The table below lists volume per atom, band gap and density for 15 crystals of two elements, calculated with GFN1-xTB in tblite.

| crystal | structure | volume per atom (Å³) | band gap (eV) | density (g/cm³) |
|---|---|---|---|---|
| SiGe7 | R3 | 22.216 | 0.000 | 5.0 |
| BAs | R-3m | 13.460 | 0.991 | 5.3 |
| Si2Ge3 | R3m | 23.306 | 0.233 | 3.9 |
| TiO | Pm-3m | 11.040 | 0.000 | 4.8 |
| Ag2Br3 | R-3c | 27.312 | 0.000 | 5.5 |
| Si3Ge2 | R3m | 22.886 | 0.376 | 3.3 |
| Ge15Sn | P3m1 | 24.756 | 0.000 | 5.1 |
| NaC12 | P6/mmm | 9.235 | 0.000 | 2.3 |
| MoSe2 | R3m | 20.187 | 1.000 | 7.0 |
| LiC12 | P6/mmm | 8.521 | 0.000 | 2.3 |
| Si7Sn | C2/m | 22.937 | 0.197 | 2.9 |
| Si3N4 | P31c | 11.430 | 4.782 | 2.9 |
| SiC3 | Cc | 7.708 | 2.302 | 3.5 |
| Ti2O | CdI2 type | 12.526 | 0.000 | 4.9 |
| SiC2 | P-3m1 | 9.383 | 0.848 | 3.1 |

No clear link between band gap and volume per atom appears in these data.